Computed gap between filled and empty levels, substitution energy and maximum atomic spin moment of selected point defects in crystals that contain aluminium

Listed below are the calculated gap between filled and empty levels, substitution energy and maximum atomic spin moment of 6 point defects in crystals that contain aluminium. The calculations were done with PBEsol in VASP.

\begin{tabular}{lrrrrr}
\hline
crystal & crystal structure & defect & gap between filled and empty levels (eV) & substitution energy (eV) & max. spin moment of an atom (μB) \\
\hline
ScAl3O6 & R3 & F-doped, cell of 40 atoms & 0.00 & 2.764 & 0.252 \\
AlFeBi2O6 & R3 & Ti-doped, cell of 40 atoms & 0.00 & -3.434 & 3.895 \\
LiAlO2 & P4\_12\_12 & Sn-doped, cell of 32 atoms & 0.00 & 5.864 & 0.211 \\
LaY2AlO6 & R3 & Sr-doped, cell of 30 atoms & 0.04 & 4.181 & 0.119 \\
AlB5N6 & R3 & Si-doped, cell of 48 atoms & 0.58 & 11.098 & 0.230 \\
Al2CoO4 & spinel & Zn-doped, cell of 28 atoms & 0.84 & -2.029 & 2.514 \\
\hline
\end{tabular}

In this table, the gap between filled and empty levels and the substitution energy show no clear relation to each other.